## Electronic permittivity and elastic constant C44 of crystals that contain palladium

Here are 8 crystals that contain palladium. The electronic permittivity and elastic constant C44 in each row come from PBEsol calculations run in Quantum ESPRESSO 7.5.

```
crystal,structure,electronic relative permittivity,C44 (GPa)
LiTiAlPd,F-43m,23.75,113
Rb2PdC2,P-3m1,5.36,5
TiPdGe,half-Heusler,21.49,78
HfPdSi,half-Heusler,17.43,82
LiHfAlPd,F-43m,20.02,104
Cs2PdC2,P-3m1,5.39,4
HfPdGe,half-Heusler,18.53,79
K2PdF6,Fm-3m,2.38,10
```

Crystals with a higher electronic permittivity mostly have a higher elastic constant C44 too. TiPdGe and HfPdSi go against this. TiPdGe has the higher electronic permittivity, 21.49 to 17.43, while its elastic constant C44 of 78 GPa is lower than the 82 GPa of HfPdSi.